### Computed work function and net spin moment per atom for single layers

Here are 15 single layers, each with its work function and net spin moment per atom as calculated with PBE in VASP.

```
crystal     work function (eV)  net moment per atom (μB)
FeCl2                     5.50                       1.3
CdFeBr4                   5.39                       0.7
MnSbSe3                   4.68                       0.6
CdCoBr4                   6.04                       0.5
NiPSeS2                   5.11                       0.4
NiPSe3                    4.91                       0.3
ZrHfMoSe6                 5.29                       0.2
HfVSe3S                   5.45                       0.2
VPt2Te6                   4.77                       0.2
ZrTiMoS6                  5.67                       0.2
VPtSe2S2                  5.50                       0.2
ZrHfV2S8                  5.86                       0.2
ZrTiVS6                   5.89                       0.1
ZrTiBi2Br2                4.30                       0.1
NbFeS4                    5.53                       0.0
```

Knowing the work function of a crystal in this table says little about its net spin moment per atom. Compare FeCl2 and HfVSe3S. Their work function is nearly equal, 5.50 eV and 5.45 eV, while their net spin moment per atom clearly differs, 1.3 μB and 0.2 μB. FeCl2 has the largest net spin moment per atom in the table, at 1.3 μB. NbFeS4 has the smallest net spin moment per atom, at 0.0 μB.